Bulk moduli of crystals with the antifluorite structure

The table below collects the bulk moduli for 7 crystals with the antifluorite structure, computed with PBEsol in the unnamed code. Unlike the other columns, the mean atomic mass follows from the formula alone.

<table>
<tr><th>crystal</th><th>mean atomic mass (u)</th><th>bulk modulus (GPa)</th></tr>
<tr><td>K2Te</td><td>69</td><td>14</td></tr>
<tr><td>Rb2S</td><td>68</td><td>18</td></tr>
<tr><td>K2Se</td><td>52</td><td>18</td></tr>
<tr><td>K2S</td><td>37</td><td>20</td></tr>
<tr><td>K2O</td><td>31</td><td>31</td></tr>
<tr><td>Na2O</td><td>21</td><td>48</td></tr>
<tr><td>Be2C</td><td>10</td><td>206</td></tr>
</table>

On the whole, mean atomic mass and bulk modulus pull in opposite directions, in the sense that crystals whose mean atomic mass is higher mostly have a lower bulk modulus. Nothing in the table has a bulk modulus above that of Be2C, 206 GPa, or below that of K2Te, 14 GPa. Here is a group trend. Moving one element down its column of the periodic table, the bulk modulus drops each time: K2O 31 GPa, K2S 20 GPa, K2Se 18 GPa, K2Te 14 GPa.